**Table of effective electron mass and band gap for crystals that contain indium**

We calculated the effective electron mass and band gap of 6 crystals that contain indium. The method was r2SCAN, and the program was the unnamed code. The results are in the table. The crystal structures had been relaxed with LDA before these calculations. The mean atomic mass was not a result of the calculations. It followed from the formula.

| crystal | structure | electron mass (mₑ) | mean atomic mass (u) | band gap (eV) |
|---|---|---|---|---|
| Ga2In3As2P3 | Imm2 | 0.082 | 72.7 | 1.020 |
| Ga2In2N3F3 | R3 | 0.207 | 46.8 | 1.209 |
| MgIn2SiO6 | I4/m | 0.256 | 37.8 | 1.473 |
| ZnIn2SiO6 | I4/m | 0.280 | 41.9 | 1.353 |
| In2CdSiO6 | I4/m | 0.310 | 46.6 | 0.631 |
| InBiSO2 | I4mm | 0.682 | 77.6 | 0.724 |

Of all the crystals, MgIn2SiO6 reached the largest band gap: 1.473 eV. In2CdSiO6 had the smallest band gap: 0.631 eV. Mean atomic mass and band gap tended to move in opposite directions. A higher mean atomic mass usually came with a smaller band gap. The tendency failed for Ga2In3As2P3 and In2CdSiO6. Ga2In3As2P3 had a higher mean atomic mass (72.7 u against 46.6 u). But its band gap of 1.020 eV was larger than the 0.631 eV of In2CdSiO6. By mean atomic mass, Ga2In2N3F3 and In2CdSiO6 were almost twins, with 46.8 u and 46.6 u. By band gap they were not, with 1.209 eV and 0.631 eV.